This section reports volume per atom and density of 14 crystals of space group Cm that contain nitrogen, computed with PET-OMAD-S in UPET.

\begin{tabular}{lrr}
\hline
crystal & volume per atom (Å³) & density (g/cm³) \\
\hline
AlB5P2N4 & 11.13 & 2.475 \\
Sc3AlB2N6 & 12.34 & 3.001 \\
CuAg2C3S3N3 & 19.75 & 3.177 \\
AlB5As2N4 & 12.03 & 3.299 \\
AlB5N6 & 6.59 & 3.465 \\
AlB5Sb2N4 & 13.64 & 3.860 \\
YAlN2 & 14.11 & 4.235 \\
AlGa2InAs3N & 20.61 & 5.236 \\
YAlGaInN4 & 13.73 & 5.390 \\
Ga2In2AsN3 & 15.88 & 6.353 \\
TaNb3VN5 & 10.25 & 9.405 \\
Hf2N2O & 11.66 & 11.424 \\
TaW3CN3 & 12.17 & 13.411 \\
Ta5VN3 & 12.66 & 14.538 \\
\hline
\end{tabular}

The density and the volume per atom show no consistent trend with respect to each other here. Density is computed as mean atomic mass divided by volume per atom, with mass in u and volume in Å³. Multiplying by 1.6605 gives the value in g/cm³.